**Minimum direct gap, mean nearest-neighbour distance and layer spacing of sheets that contain iodine, a worked exercise**

Consider the following 7 sheets that contain iodine. Their minimum direct gap, mean nearest-neighbour distance and layer spacing were calculated using Quantum ESPRESSO 7.5 at the rev-vdW-DF2 level, and the results are given in the table.

| crystal | form | minimum direct gap (eV) | mean nearest-neighbour distance (Å) | layer spacing (Å) |
|---|---|---|---|---|
| TlI | 4 layers | 2.131 | 3.3306 | 6.503 |
| GeI2 | 4 layers | 2.062 | 3.0175 | 6.907 |
| SbI3 | 2 layers | 2.100 | 3.0387 | 6.922 |
| Ge2IN | 2 layers | 0.993 | 2.1894 | 9.640 |
| TiAsI | 2 layers | 0.237 | 2.6309 | 6.309 |
| TlAuI4 | 2 layers | 0.407 | 2.8117 | 6.518 |
| CdI2 | 4 layers | 2.366 | 3.0116 | 6.861 |

Of all the crystals listed, CdI2 has the largest minimum direct gap (2.366 eV) and TiAsI the smallest (0.237 eV). As a general tendency, where the mean nearest-neighbour distance is larger, the minimum direct gap is larger too. Compare SbI3 with CdI2. The mean nearest-neighbour distance of SbI3 is larger (3.0387 Å against 3.0116 Å), while its minimum direct gap is smaller (2.100 eV against 2.366 eV).